What follows are the calculated elastic constant C13, mean nearest-neighbour distance and Young's modulus of 14 crystals that contain yttrium. The method was SevenNet-0, and the program was SevenNet. The mean atomic mass is not a computed result. It follows directly from each formula.

```
crystal	C13 (GPa)	mean nearest-neighbour distance (Å)	mean atomic mass (u)	Young's modulus (GPa)
Y2Si3As4O3 (P-42_1m)	47.9	2.0697	50.8	46
YAlIn2N4 (P3m1)	82.0	2.0964	50.2	111
YInN2 (P3m1)	91.1	2.2233	57.9	87
YGaPb (P-62m)	48.5	2.9787	121.9	18
Y2O3 (R-3c)	92.5	2.2534	45.2	154
LaYCr2O6 (P4/mmm)	119.4	2.0966	42.8	187
YAlO3 (R-3)	97.3	1.9885	32.8	174
La2YAlO6 (R-3)	73.6	2.0716	49.0	130
YGaN2 (R-3m)	115.9	2.2736	46.7	90
LuYAl2O6 (P-3m1)	143.2	1.9408	41.4	210
LaYSc2O6 (R3)	55.3	2.1593	41.4	142
YTaGe2O8 (I-4)	130.3	1.8578	45.3	187
La2YScO6 (P-3m1)	62.7	2.3024	50.8	53
YAlN2 (P4/mmm)	144.0	2.2992	36.0	255
```

Crystals with a higher Young's modulus tend to have a higher elastic constant C13 as well. LaYSc2O6 and YInN2 go against this tendency. LaYSc2O6 has the higher Young's modulus, 142 GPa against 87 GPa. Yet its elastic constant C13 is lower, 55.3 GPa against 91.1 GPa. The elastic constant C13 spans a range from 47.9 GPa for Y2Si3As4O3 to 144.0 GPa for YAlN2.